**Films that contain titanium: surface energy and work function**

Here is what I got for 13 films that contain titanium. The table lists their surface energy and work function, all calculated with PBEsol in GPAW.

```
crystal        crystal structure    film  surface energy (J/m²)  work function (eV)
TiNiGe(100)                 Pnma   9.3 Å                   2.54                 3.0
ZrTiSi4(110)                C2/m   3.5 Å                   2.14                 3.2
TiAg(100)                 P4/nmm  10.1 Å                   1.86                 3.7
Ti2MoSi6(001)               C222  19.4 Å                   2.18                 3.8
Ti2SiGe(100)                C2/m   8.7 Å                   1.26                 3.8
Ti3CN2(010)                 C2/c   4.5 Å                   3.65                 3.9
Ti4CuAg(110)              P4/mmm   6.2 Å                   2.15                 4.0
TiPt(001)                   Pmma   4.8 Å                   1.92                 4.3
TiAl2(010)                  Cmmm  12.1 Å                   1.74                 4.3
Ti2ZnPd(110)              P4/mmm   6.8 Å                   1.90                 4.4
TiZn(110)              CsCl type   4.4 Å                   1.97                 4.4
TiW4(100)                   C2/m  19.2 Å                   3.72                 4.5
TiPdSi2(010)              Pmn2_1   5.7 Å                   1.01                 4.6
```

I can't see any clear relation between the surface energy and the work function in this table. I get the largest work function for TiPdSi2(010), 4.6 eV, and the smallest work function for TiNiGe(100), 3.0 eV.